This table reports the maximum zone-centre phonon frequency without LO shift, minimum optical phonon frequency and Young's modulus of 11 crystals of space group I-4m2, calculated with PET-OMAD-S using UPET.

| crystal | max. phonon at Γ, no LO shift (cm⁻¹) | min. optical phonon at Γ (cm⁻¹) | Young's modulus (GPa) |
|---|---|---|---|
| TiTaNb2C4 | 649.95 | 141.4 | 390.61 |
| TaWMo2Si8 | 408.85 | 136.8 | 360.21 |
| Zr2Al3Ga3 | 322.11 | 103.8 | 168.97 |
| AlB2SbP2 | 642.62 | 135.8 | 163.48 |
| AlCu2IN2 | 543.45 | 103.9 | 113.19 |
| AlIn4P5 | 406.71 | 54.2 | 84.17 |
| Si2Ge3Sn | 375.72 | 53.0 | 81.35 |
| Al5BiSb4 | 337.16 | 44.0 | 70.99 |
| BeCd2Te2S | 455.16 | 46.9 | 54.45 |
| MgCd4SeS4 | 347.57 | 35.4 | 43.96 |
| MgHg2Te3 | 248.61 | 10.9 | 22.73 |

Of all entries, MgHg2Te3 has the lowest Young's modulus at 22.73 GPa, whereas TiTaNb2C4 reaches 390.61 GPa, the highest Young's modulus listed. Moving to entries with a higher Young's modulus, one usually finds that the minimum optical phonon frequency is higher as well. Compared with AlB2SbP2, Zr2Al3Ga3 has a higher Young's modulus (168.97 GPa vs. 163.48 GPa) and still a lower minimum optical phonon frequency (103.8 cm⁻¹ vs. 135.8 cm⁻¹), contrary to the trend.